I computed the minimum direct gaps for 10 crystals of space group Pm-3m with r2SCAN, using Quantum ESPRESSO 7.5, and collect the results in the following table. The structures used here had already been relaxed with PBEsol. The column of mean atomic mass needs no calculation, since the formula determines it.

```
crystal	mean atomic mass (u)	minimum direct gap (eV)
Ba3PN	91.39	0.173
Sr3PN	61.57	0.770
Sr3NCl3	54.75	1.503
Sr3PCl3	57.17	1.940
Ca3PCl3	36.79	2.176
Ca3PF3	29.74	2.717
CsRb3H4	49.17	2.790
Mg3PCl3	30.03	3.064
Ca3PH3	22.03	3.236
Mg3NF3	20.56	4.328
```

In this table Mg3NF3 has the largest minimum direct gap, 4.328 eV, and Ba3PN the smallest, 0.173 eV. Crystals with a higher mean atomic mass mostly have a smaller minimum direct gap. One counterexample is Sr3PCl3 compared with Sr3NCl3. Its mean atomic mass is higher (57.17 u versus 54.75 u), while its minimum direct gap is larger (1.940 eV versus 1.503 eV). The mean minimum direct gap is 1.404 eV among the 3 crystals that contain strontium and 2.641 eV among the others.